### How crystals of space group Pm-3m compare in elastic constant C12 and formation energy

The table below lists the elastic constant C12 and formation energy of 12 crystals of space group Pm-3m, all calculated with SevenNet-0 in SevenNet 0.13.0.

```
crystal,C12 (GPa),formation energy (eV/atom)
Cr3GaP,57.9,0.172
Ga3InN4,206.1,0.071
TaMo3C4,245.8,-0.104
Cd3SnO,63.1,-0.199
YGa3N4,139.3,-0.364
TaNb3C4,151.9,-0.558
Hf3AlC,75.3,-0.653
Mg3ZnSe4,49.2,-1.014
Mg3ZnS4,55.5,-1.185
Ca3ZnSe4,30.7,-1.567
Ca3ZnS4,38.5,-1.676
LaLu3S4,46.5,-1.903
```

TaMo3C4 has the highest elastic constant C12 in the table, at 245.8 GPa, and Ca3ZnSe4 the lowest, at 30.7 GPa. Look down the table and a trend appears: crystals whose formation energy is higher usually have an elastic constant C12 that is higher.

The trend does not hold for Cr3GaP and TaNb3C4. With 0.172 eV/atom against −0.558 eV/atom, Cr3GaP is the one whose formation energy is higher, but its elastic constant C12 is lower (57.9 GPa against 151.9 GPa). Among the 3 crystals that contain carbon, the mean elastic constant C12 is 157.7 GPa. The remaining crystals average 76.3 GPa.